### Table of Debye temperature and bulk modulus for crystals that contain silicon

Below are the Debye temperature and bulk modulus of 13 crystals that contain silicon. These were computed, not measured. We used PET-MAD-S 1.6 as run in UPET. Unlike the other columns, the mean atomic mass was not computed. It was derived from the formula.

```
crystal,elastic Debye temperature (K),mean atomic mass (u),bulk modulus (GPa)
Si5GePbC5 (Cm),637.70,40.0,153.6
SrAgSi3 (I4mm),316.90,55.9,72.6
Si5Ge (P3m1),520.40,35.5,84.6
Zr4Si7Ge (Cm),528.02,52.8,113.9
SiGe3Sn2 (Imm2),280.72,80.6,56.8
ZrIr3Si3Ge (Pm),343.70,103.1,157.8
Cu2HgSiSe2S2 (Fmm2),258.01,72.2,65.9
LaSiGe (P2/c),217.08,79.9,63.8
Zr2Nb2Si3Ge (Pm),480.26,65.6,151.8
Ta2Si3Ge (Amm2),491.41,86.5,152.9
TiSi (Pnma),632.99,38.0,137.5
Si6Ge2Sn3C (P3),397.62,56.8,78.8
Zr2SiN4 (I-42d),585.44,38.1,181.3
```

A higher bulk modulus generally went with a higher Debye temperature. This was a tendency, not a strict rule. An exception appeared with ZrIr3Si3Ge. Its bulk modulus of 157.8 GPa exceeded the 113.9 GPa of Zr4Si7Ge. Its Debye temperature of 343.70 K was nonetheless lower than that of Zr4Si7Ge, which was 528.02 K. The highest Debye temperature belonged to Si5GePbC5. It came to 637.70 K. The lowest belonged to LaSiGe, at 217.08 K.